The table below lists the density, minimum optical phonon frequency, Young's modulus and lattice parameter a of 7 crystals with the half-Heusler structure, calculated with PBE in Quantum ESPRESSO 7.5.

| crystal | density (g/cm³) | min. optical phonon at Γ (cm⁻¹) | Young's modulus (GPa) | a (Å) |
|---|---|---|---|---|
| YNiBi | 8.662 | 144 | 121.7 | 6.490 |
| ZrPtGe | 10.011 | 170 | 158.0 | 6.198 |
| ZrNiGe | 7.228 | 208 | 199.3 | 5.892 |
| HfNiGe | 10.176 | 189 | 206.3 | 5.870 |
| TiNiGe | 6.542 | 235 | 209.5 | 5.666 |
| VNiSi | 5.554 | 268 | 190.8 | 5.482 |
| VCoSi | 5.763 | 295 | 267.4 | 5.414 |

If the crystals are compared in pairs, the one with the larger lattice parameter a usually has the lower minimum optical phonon frequency. ZrNiGe and HfNiGe go against this tendency. The lattice parameter a is larger for ZrNiGe (5.892 Å) than for HfNiGe (5.870 Å), whereas the minimum optical phonon frequency of ZrNiGe, 208 cm⁻¹, is higher than that of HfNiGe, 189 cm⁻¹. The highest minimum optical phonon frequency here is that of VCoSi, 295 cm⁻¹, and the lowest is found for YNiBi, 144 cm⁻¹.